## Table of mean nearest-neighbour distance, density and density of states near the Fermi level for crystals that contain lanthanum

The following table holds calculated values of the mean nearest-neighbour distance, density and density of states near the Fermi level for 6 crystals that contain lanthanum. The calculations were done with revPBE+D3(BJ) in CP2K. The column with the mean atomic mass is given by the formula alone and is not a calculated result.

| crystal | mean nearest-neighbour distance (Å) | density (g/cm³) | mean atomic mass (u) | DOS within 0.2 eV of the Fermi level (states/eV per atom) |
|---|---|---|---|---|
| LaTe (rock salt) | 3.192 | 6.800 | 133.3 | 0.578 |
| LaHg2 (P6/mmm) | 3.076 | 11.796 | 180.0 | 0.670 |
| LaGa2 (P6/mmm) | 2.750 | 6.671 | 92.8 | 0.495 |
| LaCu2 (P6/mmm) | 2.689 | 7.490 | 88.7 | 0.607 |
| LaH2 (fluorite) | 2.417 | 5.383 | 47.0 | 0.286 |
| La2MgBiO6 (R-3) | 2.165 | 6.986 | 60.7 | 0.445 |

The mean nearest-neighbour distance is largest for LaTe (3.192 Å) and smallest for La2MgBiO6 (2.165 Å). A tendency can be seen for the mean atomic mass to be higher where the mean nearest-neighbour distance is larger. Against this tendency, LaTe has a larger mean nearest-neighbour distance than LaHg2 (3.192 Å against 3.076 Å) and still a lower mean atomic mass (133.3 u against 180.0 u).